Set out below are the density of states near the Fermi level and mean nearest-neighbour distance of 8 crystals that contain arsenic. Every value was calculated with the unnamed plane-wave code, using HSE06.

| crystal | structure | DOS within 0.2 eV of the Fermi level (states/eV per atom) | mean nearest-neighbour distance (Å) |
|---|---|---|---|
| AlGa3As3N | P3m1 | 0.0 | 2.2649 |
| Ga5As2PN2 | R3m | 0.1 | 2.1545 |
| NbAs | WC type | 0.1 | 2.6120 |
| WAs2 | C2/m | 0.2 | 2.5202 |
| Fe3As | P6_3/mmc | 0.3 | 2.5477 |
| SrPdAs | P6_3/mmc | 0.5 | 2.7607 |
| W3As4 | I4/mmm | 0.5 | 2.6090 |
| SrPtAs | P6_3/mmc | 0.5 | 2.7503 |

There is a general tendency for the density of states near the Fermi level to be higher in those crystals whose mean nearest-neighbour distance is larger. The tendency does not hold for NbAs and Fe3As. Although the mean nearest-neighbour distance of NbAs is larger (2.6120 Å as against 2.5477 Å), its density of states near the Fermi level of 0.1 states/eV per atom is lower than the 0.3 states/eV per atom of Fe3As. Consider NbAs and W3As4. Their mean nearest-neighbour distances are nearly equal, 2.6120 Å against 2.6090 Å, whereas their densities of states near the Fermi level, 0.1 states/eV per atom against 0.5 states/eV per atom, are not.